# Calculated longitudinal speed of sound and volume per atom, crystals that contain sulfur

We calculate longitudinal speed of sound and volume per atom for 11 crystals that contain sulfur with SevenNet-l3i5+D3(BJ), running SevenNet, and list the results below.

| crystal | structure | longitudinal speed of sound (km/s) | volume per atom (Å³) |
|---|---|---|---|
| Li2Ga2Se3S | C2 | 3.939 | 21.861 |
| Hg3BiSbS2Cl8 | Cm | 2.777 | 26.576 |
| Li2Ga2SeS3 | C2 | 4.587 | 20.166 |
| Mg2Zn6TeSeS6 | Cm | 4.786 | 21.642 |
| Zn5TeSe2S2 | I-4m2 | 4.407 | 22.435 |
| GaInS3 | R32 | 4.953 | 20.274 |
| Mg3Bi2S2Cl8 | C2/m | 3.450 | 24.554 |
| Cd3Hg3Se5S | P3m1 | 3.136 | 28.608 |
| Mg4Al6SO12 | I-43m | 7.715 | 13.745 |
| RbHf2AlS4O2 | Cmmm | 5.408 | 20.417 |
| SrS | rock salt | 4.947 | 26.857 |

For the volume per atom, Cd3Hg3Se5S leads the table with 28.608 Å³, and Mg4Al6SO12 comes last with 13.745 Å³. The volume per atom and the longitudinal speed of sound tend to move in opposite directions: a larger volume per atom usually comes with a lower longitudinal speed of sound.

SrS and Li2Ga2Se3S do not fit the tendency. With the larger volume per atom (26.857 Å³ against 21.861 Å³), SrS still has the higher longitudinal speed of sound (4.947 km/s against 3.939 km/s). Hg3BiSbS2Cl8 matches SrS closely in volume per atom (26.576 Å³ against 26.857 Å³) but not in longitudinal speed of sound, where it has 2.777 km/s against 4.947 km/s.